# Computed volume per atom and density of crystals of space group R-3

We report volume per atom and density of 9 crystals of space group R-3, all computed with MACE-MPA-0 using MACE 0.3.16.

```
crystal      volume per atom (Å³)  density (g/cm³)
V2Te3                       25.04              6.4
Ge                          21.60              5.6
WMo6                        15.72             11.5
SnPbB2O6                    12.55              5.9
CoSnO3                      11.88              6.3
CdGeO3                      11.82              6.5
CaMnC2O6                    11.77              3.0
La4Al3GaO12                 11.41              6.5
AlGa3O6                      9.65              5.7
```

V2Te3 has the largest volume per atom (25.04 Å³), AlGa3O6 the smallest (9.65 Å³). Sorting by volume per atom reveals no consistent pattern in the density. The density follows from the mean atomic mass over the volume per atom, times 1.6605 to convert from u/Å³ to g/cm³. Despite similar volumes per atom, 11.82 Å³ and 11.77 Å³, the density of CdGeO3 (6.5 g/cm³) differs clearly from that of CaMnC2O6 (3.0 g/cm³).